Calculation results for crystals of three elements, Young's modulus and longitudinal speed of sound

This table holds calculated Young's modulus and longitudinal speed of sound for 13 crystals of three elements. The method was PBE, run in the unnamed code.

<table>
<tr><th>crystal</th><th>structure</th><th>Young's modulus (GPa)</th><th>longitudinal speed of sound (km/s)</th></tr>
<tr><td>Nb3Cr2N5</td><td>C2/m</td><td>327.4</td><td>7.690</td></tr>
<tr><td>YCoO3</td><td>Pnma</td><td>241.2</td><td>7.189</td></tr>
<tr><td>YTiO3</td><td>cubic perovskite</td><td>156.4</td><td>7.121</td></tr>
<tr><td>Al3BiO6</td><td>R3</td><td>222.4</td><td>6.799</td></tr>
<tr><td>TiSn3O8</td><td>C222</td><td>131.6</td><td>6.312</td></tr>
<tr><td>ZrNiF6</td><td>Fm-3m</td><td>91.5</td><td>6.232</td></tr>
<tr><td>ScIn2N3</td><td>Cmc2_1</td><td>130.0</td><td>5.843</td></tr>
<tr><td>ScTaO4</td><td>C2/c</td><td>152.4</td><td>5.649</td></tr>
<tr><td>Li2TiF6</td><td>P4_2/mnm</td><td>68.6</td><td>5.382</td></tr>
<tr><td>Li2MnF6</td><td>P4_2/mnm</td><td>69.3</td><td>5.210</td></tr>
<tr><td>NdHS</td><td>P4/nmm</td><td>111.7</td><td>4.737</td></tr>
<tr><td>WMo2Sn6</td><td>C222</td><td>177.1</td><td>4.657</td></tr>
<tr><td>SnPb3Te4</td><td>Pm-3m</td><td>60.9</td><td>3.106</td></tr>
</table>

The longitudinal speed of sound tends to follow the Young's modulus. It is mostly higher where the Young's modulus is higher. Check WMo2Sn6 and ZrNiF6 for yourself. WMo2Sn6 has the higher Young's modulus (177.1 GPa, against 91.5 GPa for ZrNiF6), yet its longitudinal speed of sound (4.657 km/s) is lower than that of ZrNiF6 (6.232 km/s). For Nb3Cr2N5, the longitudinal speed of sound is 7.690 km/s. No other crystal here reaches that. At the other end stands SnPb3Te4, with 3.106 km/s.